# Films with (001) faces and their ionisation energy and band gap

Each row is one of 12 films with (001) faces, and the columns give its ionisation energy and band gap as calculated with PBE using Quantum ESPRESSO 7.5. All structures had first been relaxed with a separate method, PBEsol.

```json
[
  {"crystal": "LuN(001)", "crystal structure": "rock salt", "film": "7.0 Å", "ionisation energy (eV)": 3.2, "band gap (eV)": 0.37},
  {"crystal": "CsCl(001)", "crystal structure": "rock salt", "film": "10.4 Å", "ionisation energy (eV)": 5.8, "band gap (eV)": 4.73},
  {"crystal": "LiAlO2(001)", "crystal structure": "P4_12_12", "film": "11.0 Å", "ionisation energy (eV)": 6.3, "band gap (eV)": 3.90},
  {"crystal": "Si(001)", "crystal structure": "diamond", "film": "13.6 Å, H-capped", "ionisation energy (eV)": 4.9, "band gap (eV)": 1.02},
  {"crystal": "ZrO2(001)", "crystal structure": "rutile", "film": "4.8 Å", "ionisation energy (eV)": 4.7, "band gap (eV)": 2.56},
  {"crystal": "MgO(001)", "crystal structure": "–", "film": "8 Å, Mg at the surface", "ionisation energy (eV)": 5.2, "band gap (eV)": 3.61},
  {"crystal": "PdTe2(001)", "crystal structure": "Pa-3", "film": "6.6 Å", "ionisation energy (eV)": 4.8, "band gap (eV)": 0.21},
  {"crystal": "ScN(001)", "crystal structure": "rock salt", "film": "6.7 Å", "ionisation energy (eV)": 3.5, "band gap (eV)": 0.15},
  {"crystal": "Ge(001)", "crystal structure": "diamond", "film": "10.0 Å, H-capped", "ionisation energy (eV)": 4.7, "band gap (eV)": 1.09},
  {"crystal": "BaH2(001)", "crystal structure": "Pnma", "film": "3.9 Å", "ionisation energy (eV)": 3.7, "band gap (eV)": 2.48},
  {"crystal": "Ta2ZnO6(001)", "crystal structure": "C2", "film": "11.7 Å", "ionisation energy (eV)": 6.0, "band gap (eV)": 3.90},
  {"crystal": "SrH2(001)", "crystal structure": "–", "film": "14 Å, H at the surface", "ionisation energy (eV)": 4.2, "band gap (eV)": 2.99}
]
```

Compare the ionisation energy and band gap columns: a higher ionisation energy tends to go with a larger band gap. SrH2(001) and Si(001) break the rule: Si(001) has a higher ionisation energy (4.9 eV against 4.2 eV) and still a smaller band gap (1.02 eV against 2.99 eV).